Below are 12 crystals that contain silver. For each one the volume per atom, Young's modulus, Poisson's ratio and transverse speed of sound were calculated with PET-OMat-S, using UPET 0.3.1.

<table>
<tr><th>crystal</th><th>volume per atom (Å³)</th><th>Young's modulus (GPa)</th><th>Poisson's ratio</th><th>transverse speed of sound (km/s)</th></tr>
<tr><td>LiV2AgO4 (P2/m)</td><td>12.47</td><td>69.2</td><td>0.40</td><td>2.297</td></tr>
<tr><td>Ni2AgRh (P3m1)</td><td>13.50</td><td>157.2</td><td>0.34</td><td>2.411</td></tr>
<tr><td>Co3CuAg2Sn2 (Pmm2)</td><td>15.26</td><td>89.2</td><td>0.36</td><td>1.861</td></tr>
<tr><td>Co3Ag3Sn2 (Pmm2)</td><td>16.32</td><td>64.3</td><td>0.37</td><td>1.578</td></tr>
<tr><td>NbAg4 (I4/m)</td><td>17.80</td><td>75.4</td><td>0.39</td><td>1.667</td></tr>
<tr><td>Zr2NiAg (P4/mmm)</td><td>18.21</td><td>62.3</td><td>0.41</td><td>1.668</td></tr>
<tr><td>Sc2HfNbAg4 (Pmm2)</td><td>19.32</td><td>75.6</td><td>0.37</td><td>1.801</td></tr>
<tr><td>In6Ni2CuAg3Au3 (R3)</td><td>19.78</td><td>48.9</td><td>0.40</td><td>1.322</td></tr>
<tr><td>InAgAu (half-Heusler)</td><td>23.10</td><td>1.8</td><td>0.50</td><td>0.242</td></tr>
<tr><td>In2Ag3Bi2 (C2/m)</td><td>24.80</td><td>26.0</td><td>0.41</td><td>0.995</td></tr>
<tr><td>CdAg2PbTeS3 (Cm)</td><td>28.11</td><td>33.6</td><td>0.37</td><td>1.478</td></tr>
<tr><td>Al2CuAgTe4 (I-4)</td><td>29.68</td><td>49.2</td><td>0.32</td><td>1.901</td></tr>
</table>

As a rule, the Poisson's ratio is lower in the crystals whose transverse speed of sound is higher. The rule is not strict. Compare LiV2AgO4 and Co3Ag3Sn2. The transverse speed of sound is higher for LiV2AgO4, 2.297 km/s against 1.578 km/s. Still, the Poisson's ratio of LiV2AgO4 is higher, 0.40 against 0.37. On average, the Poisson's ratio is 0.44 for the crystals that contain indium, of which there are 3. It is 0.37 for the rest.